### Summary of formation energy and minimum direct gap for crystals that contain arsenic

Using GPAW with PBE+D3(BJ), we calculated the formation energy and minimum direct gap of 10 crystals that contain arsenic. The table summarizes the values.

```
crystal	formation energy (eV/atom)	minimum direct gap (eV)
Ca4AsI5 (I4/mmm)	-1.705	1.93
VAsO5 (Pmn2_1)	-1.493	1.76
As5P3O12 (P1)	-1.290	3.23
AgAsH4O4 (P2/m)	-0.693	1.37
BiAsN2F2 (C2/c)	-0.568	2.22
Al3InAs2P2 (P-4m2)	-0.412	1.30
Al4SbAsP2 (Pmm2)	-0.375	0.71
Zn2AsBr (P2)	-0.360	0.50
CuAsPCl (P3m1)	-0.172	0.63
As2Te3 (C2/m)	-0.014	0.44
```

In most cases, a larger minimum direct gap goes together with a lower formation energy. Comparing As5P3O12 with Ca4AsI5 shows an exception. The minimum direct gap of As5P3O12 is larger (3.23 eV against 1.93 eV), while its formation energy is higher (−1.290 eV/atom against −1.705 eV/atom). The formation energy ranges from −1.705 eV/atom for Ca4AsI5 to −0.014 eV/atom for As2Te3. The 3 crystals that contain oxygen have a mean formation energy of −1.159 eV/atom. For the others, the mean is −0.515 eV/atom.